This table gathers calculated values of volume per atom, band gap and density for 6 crystals that contain zinc. The calculations used r2SCAN and were run in VASP. The calculations say nothing about whether each of these crystals can be made, and a few are so far only on paper.

```
crystal        structure  volume per atom (Å³)  band gap (eV)  density (g/cm³)
Mg2ZnN2            P-3m1                 11.23          1.316            4.201
MgZn2CdO4             C2                 13.44          1.360            5.118
ZnCu2GeTe4          Aem2                 27.22          0.000            5.914
Mg2ZnCd2HgO6          Cm                 14.04          0.554            6.263
ZnCdHg4Te3Se3         Cm                 31.25          0.000            7.085
ZnNiRu2           P4/mmm                 12.83          0.000           10.557
```

At the two ends of the density range sit ZnNiRu2, with 10.557 g/cm³, and Mg2ZnN2, with 4.201 g/cm³. The density and the band gap broadly move in opposite directions: where the density is higher, the band gap is mostly smaller. An exception appears for MgZn2CdO4 and Mg2ZnN2, where MgZn2CdO4 has the higher density (5.118 g/cm³ against 4.201 g/cm³) but a larger band gap (1.360 eV against 1.316 eV).